**The entropy at 298 K, Debye temperature, heat capacity at 300 K and lattice parameter c of crystals of the CdI2 type**

Below you will find 14 crystals of the CdI2 type, each with its entropy at 298 K, Debye temperature, heat capacity at 300 K and lattice parameter c. These numbers were calculated, not measured: the method is PBEsol, and the program is VASP.

```
crystal  entropy at 298 K (J/(K·mol of atoms))  elastic Debye temperature (K)  isobaric heat capacity at 300 K (J/(K·mol of atoms))  c (Å)
Ag2H                                     32.84                            218                                                 23.38  4.887
SrGe2                                    38.66                            271                                                 24.36  5.071
Al2Cu                                    29.02                            480                                                 23.64  6.163
Ta2C                                     24.06                            433                                                 19.97  4.924
IrRu2                                    31.65                            530                                                 24.53  6.565
Ag2F                                     38.96                            223                                                 25.30  5.735
CaGe2                                    36.11                            295                                                 24.13  4.866
V2C                                      16.13                            597                                                 18.55  4.481
PtRu2                                    32.76                            454                                                 24.61  6.642
CaSi2                                    26.88                            433                                                 22.52  4.832
BaGe2                                    40.81                            253                                                 24.61  5.239
Ag2O                                     35.71                            247                                                 24.57  4.967
BaSi2                                    31.95                            342                                                 23.24  5.198
PtTe2                                    40.70                            224                                                 24.73  5.144
```

The heat capacity at 300 K runs from 18.55 J/(K·mol of atoms) for V2C up to 25.30 J/(K·mol of atoms) for Ag2F. Crystals with a higher heat capacity at 300 K mostly have a higher entropy at 298 K as well. The trend is not followed by PtRu2 and SrGe2. The heat capacity at 300 K of PtRu2 is higher (24.61 J/(K·mol of atoms), against 24.36 J/(K·mol of atoms) for SrGe2), while the entropy at 298 K of PtRu2, at 32.76 J/(K·mol of atoms), is lower than the 38.66 J/(K·mol of atoms) of SrGe2.